This table holds calculated formation energy, longitudinal speed of sound and transverse speed of sound for 18 crystals of three elements. The calculations used r2SCAN as implemented in VASP.

| crystal | formation energy (eV/atom) | longitudinal speed of sound (km/s) | transverse speed of sound (km/s) |
|---|---|---|---|
| SrNbO3 (cubic perovskite) | -3.1421 | 7.3 | 3.95 |
| KCdF3 (cubic perovskite) | -2.6800 | 4.9 | 2.43 |
| Mg3ZnO4 (Pm-3m) | -2.6723 | 8.7 | 5.20 |
| CaSnO3 (R-3) | -2.5160 | 6.6 | 3.48 |
| SrSnO3 (cubic perovskite) | -2.5158 | 6.9 | 4.03 |
| Ba3SnO (Pm-3m) | -1.6428 | 3.7 | 2.24 |
| MgCd3O4 (Pm-3m) | -1.6007 | 5.8 | 2.96 |
| RbCdBr3 (cubic perovskite) | -1.5292 | 3.3 | 1.75 |
| CsPbI3 (cubic perovskite) | -1.3076 | 2.4 | 1.30 |
| Mg4Te3S (Cm) | -1.1674 | 4.2 | 2.06 |
| BaAgAs (P6_3/mmc) | -0.9523 | 3.8 | 2.26 |
| Al4As3P (Amm2) | -0.6560 | 6.5 | 3.72 |
| In4As3P (Pmm2) | -0.3852 | 4.4 | 2.39 |
| B4P3N (P-43m) | -0.3422 | 12.2 | 7.97 |
| TlAgSe (Pnma) | -0.3122 | 2.7 | 1.23 |
| In2SbAs (Pmm2) | -0.2956 | 3.9 | 2.12 |
| BeGeAs2 (I-42d) | -0.2501 | 5.6 | 3.46 |
| Ag3AsSe4 (Pmn2_1) | -0.1133 | 3.0 | 1.37 |

B4P3N has the highest transverse speed of sound in the table (7.97 km/s), and TlAgSe has the lowest transverse speed of sound (1.23 km/s). Where the longitudinal speed of sound is higher, the transverse speed of sound is usually higher too. Compare Mg4Te3S and Ba3SnO: longitudinal speed of sound 4.2 km/s against 3.7 km/s, transverse speed of sound 2.06 km/s against 2.24 km/s. Despite the higher longitudinal speed of sound, Mg4Te3S has the lower transverse speed of sound. The 3 crystals that contain phosphorus have a mean transverse speed of sound of 4.69 km/s, the others one of 2.66 km/s.